### Volume per atom, minimum direct gap and formation energy of crystals of space group I4/mmm

For 12 crystals of space group I4/mmm, the table reports the volume per atom, minimum direct gap and formation energy. These are calculated values: VASP 6.6.1 was used with PBEsol throughout.

```json
[
  {"crystal": "HfTi2O6", "volume per atom (Å³)": 9.6, "minimum direct gap (eV)": 1.264, "formation energy (eV/atom)": -3.1213},
  {"crystal": "Hf3Ti2O10", "volume per atom (Å³)": 10.0, "minimum direct gap (eV)": 1.416, "formation energy (eV/atom)": -3.3074},
  {"crystal": "Hf2TiO6", "volume per atom (Å³)": 10.1, "minimum direct gap (eV)": 1.444, "formation energy (eV/atom)": -3.3574},
  {"crystal": "Zr2TiO6", "volume per atom (Å³)": 10.3, "minimum direct gap (eV)": 1.497, "formation energy (eV/atom)": -3.2841},
  {"crystal": "Mg3Zr2O7", "volume per atom (Å³)": 13.1, "minimum direct gap (eV)": 1.266, "formation energy (eV/atom)": -2.6016},
  {"crystal": "Bi2SO2", "volume per atom (Å³)": 17.4, "minimum direct gap (eV)": 1.595, "formation energy (eV/atom)": -1.0498},
  {"crystal": "Li4I2O", "volume per atom (Å³)": 17.9, "minimum direct gap (eV)": 4.414, "formation energy (eV/atom)": -1.5923},
  {"crystal": "K2PdH4", "volume per atom (Å³)": 18.1, "minimum direct gap (eV)": 2.623, "formation energy (eV/atom)": -0.3143},
  {"crystal": "NaBrF", "volume per atom (Å³)": 19.1, "minimum direct gap (eV)": 1.119, "formation energy (eV/atom)": -1.7711},
  {"crystal": "Rb2Li2Br2O", "volume per atom (Å³)": 23.5, "minimum direct gap (eV)": 2.095, "formation energy (eV/atom)": -1.5776},
  {"crystal": "Ba8Bi4H2O", "volume per atom (Å³)": 34.5, "minimum direct gap (eV)": 0.447, "formation energy (eV/atom)": -1.1281},
  {"crystal": "Cs2Sr2BrCl5", "volume per atom (Å³)": 36.3, "minimum direct gap (eV)": 4.660, "formation energy (eV/atom)": -2.2930}
]
```

Cs2Sr2BrCl5 has the largest volume per atom in this set, 36.3 Å³, while HfTi2O6 has the smallest, 9.6 Å³. Looking at the volume per atom and the formation energy side by side, the two tend to rise together. Compare Cs2Sr2BrCl5 with Bi2SO2. Although Cs2Sr2BrCl5 has the larger volume per atom (36.3 Å³, against 17.4 Å³ for Bi2SO2), its formation energy of −2.2930 eV/atom is lower than the −1.0498 eV/atom of Bi2SO2. For the 4 crystals in the table that contain titanium, the volume per atom averages 10.0 Å³, while the remaining crystals average 22.5 Å³.